## Surface energy and electron affinity of films with (010) faces

For 16 films with (010) faces, the following table gives the surface energy and electron affinity as calculated with PBE in the unnamed plane-wave code.

```json
[
  {"crystal": "YScAlInN4(010)", "crystal structure": "Cm", "film": "3.5 Å", "surface energy (J/m²)": 1.045, "electron affinity (eV)": 2.51},
  {"crystal": "SiGeO4(010)", "crystal structure": "P2_1/c", "film": "6.6 Å", "surface energy (J/m²)": 0.821, "electron affinity (eV)": 5.57},
  {"crystal": "ZnCdHgTe3(010)", "crystal structure": "Imm2", "film": "9.2 Å", "surface energy (J/m²)": 0.169, "electron affinity (eV)": 4.05},
  {"crystal": "Cd5Se2S3(010)", "crystal structure": "Cm", "film": "4.3 Å", "surface energy (J/m²)": 0.248, "electron affinity (eV)": 3.89},
  {"crystal": "Al3Ga3Sb2As4(010)", "crystal structure": "Cm", "film": "12.5 Å", "surface energy (J/m²)": 0.636, "electron affinity (eV)": 4.05},
  {"crystal": "HfO2(010)", "crystal structure": "P2_1/c", "film": "7.8 Å", "surface energy (J/m²)": 2.377, "electron affinity (eV)": 1.92},
  {"crystal": "CdHg4TeSe4(010)", "crystal structure": "Imm2", "film": "6.7 Å", "surface energy (J/m²)": 0.168, "electron affinity (eV)": 4.57},
  {"crystal": "Sc3Al2N5(010)", "crystal structure": "Immm", "film": "6.6 Å", "surface energy (J/m²)": 1.033, "electron affinity (eV)": 2.93},
  {"crystal": "AlTlAsP(010)", "crystal structure": "Pm", "film": "14.6 Å", "surface energy (J/m²)": 0.404, "electron affinity (eV)": 4.36},
  {"crystal": "Ge2BiSbTe5(010)", "crystal structure": "Cm", "film": "6.2 Å", "surface energy (J/m²)": 0.077, "electron affinity (eV)": 3.74},
  {"crystal": "Ga3InN4(010)", "crystal structure": "Cm", "film": "5.0 Å", "surface energy (J/m²)": 1.491, "electron affinity (eV)": 4.61},
  {"crystal": "Zn4Te2SeS(010)", "crystal structure": "Cm", "film": "10.4 Å", "surface energy (J/m²)": 0.240, "electron affinity (eV)": 3.72},
  {"crystal": "Sn3PbO8(010)", "crystal structure": "Cmmm", "film": "10.4 Å", "surface energy (J/m²)": 0.833, "electron affinity (eV)": 6.92},
  {"crystal": "AlGa4InN6(010)", "crystal structure": "Cm", "film": "14.7 Å", "surface energy (J/m²)": 1.527, "electron affinity (eV)": 4.42},
  {"crystal": "LaInCu2O4(010)", "crystal structure": "C2/m", "film": "7.3 Å", "surface energy (J/m²)": 0.543, "electron affinity (eV)": 2.88},
  {"crystal": "TaVO5(010)", "crystal structure": "P2_1/m", "film": "7.5 Å", "surface energy (J/m²)": 0.477, "electron affinity (eV)": 5.00}
]
```

No crystal here goes above the surface energy of HfO2(010), which is 2.377 J/m², or below that of Ge2BiSbTe5(010), which is 0.077 J/m². The electron affinity does not follow the surface energy in any obvious way across this set of crystals. Taking the 4 crystals that contain tellurium on their own, their surface energy averages 0.164 J/m². For the remaining crystals the mean is 0.953 J/m².